The table lists the density and volume per atom of 9 crystals of space group I4/mmm. All values were calculated with PBE in the unnamed code.

| crystal | density (g/cm³) | volume per atom (Å³) |
|---|---|---|
| K4SBr2 | 1.90 | 43.4 |
| Mg5Se | 1.66 | 33.5 |
| Bi2Se3 | 7.05 | 30.9 |
| Y3Ti | 4.67 | 28.0 |
| Sc | 2.99 | 25.0 |
| TiRu2 | 8.37 | 16.5 |
| Al2O | 2.54 | 15.2 |
| ScRu3 | 9.54 | 15.2 |
| La2WN4 | 8.45 | 14.5 |

The range of the density runs from 1.66 g/cm³ for Mg5Se to 9.54 g/cm³ for ScRu3. The density and the volume per atom tend to move in opposite directions. A higher density mostly comes with a smaller volume per atom. Bi2Se3 and Al2O do not fit the tendency. Bi2Se3 has a higher density (7.05 g/cm³, against 2.54 g/cm³ for Al2O). Its volume per atom is larger all the same (30.9 Å³, against 15.2 Å³). Density is mean atomic mass divided by volume per atom. Bi2Se3 has the larger volume per atom. But its mean atomic mass is 131.0 u, compared with 23.3 u for Al2O. That heavier mass makes Bi2Se3 the denser crystal.